Crystals of space group R-3: longitudinal speed of sound and minimum direct gap

For 8 crystals of space group R-3, the table gives the longitudinal speed of sound and minimum direct gap as calculated with LDA in the unnamed code.

```json
[
  {"crystal": "MgSiO3", "longitudinal speed of sound (km/s)": 10.05, "minimum direct gap (eV)": 6.54},
  {"crystal": "ScInO3", "longitudinal speed of sound (km/s)": 7.06, "minimum direct gap (eV)": 3.60},
  {"crystal": "MgTiO3", "longitudinal speed of sound (km/s)": 8.82, "minimum direct gap (eV)": 3.68},
  {"crystal": "MgGeO3", "longitudinal speed of sound (km/s)": 8.10, "minimum direct gap (eV)": 4.39},
  {"crystal": "YScO3", "longitudinal speed of sound (km/s)": 7.48, "minimum direct gap (eV)": 4.56},
  {"crystal": "ScAlO3", "longitudinal speed of sound (km/s)": 9.42, "minimum direct gap (eV)": 4.59},
  {"crystal": "MgSnO3", "longitudinal speed of sound (km/s)": 6.90, "minimum direct gap (eV)": 3.13},
  {"crystal": "ScGaO3", "longitudinal speed of sound (km/s)": 7.97, "minimum direct gap (eV)": 4.43}
]
```

A higher longitudinal speed of sound mostly goes with a larger minimum direct gap in this table. Compare MgTiO3 with YScO3. The longitudinal speed of sound of MgTiO3 is higher (8.82 km/s against 7.48 km/s), while its minimum direct gap is smaller (3.68 eV against 4.56 eV). MgSiO3 has the highest longitudinal speed of sound in the table, 10.05 km/s, and MgSnO3 the lowest, 6.90 km/s. The series ScAlO3 9.42 km/s, ScGaO3 7.97 km/s, ScInO3 7.06 km/s replaces one element by the next in its group, and each step lowers the longitudinal speed of sound.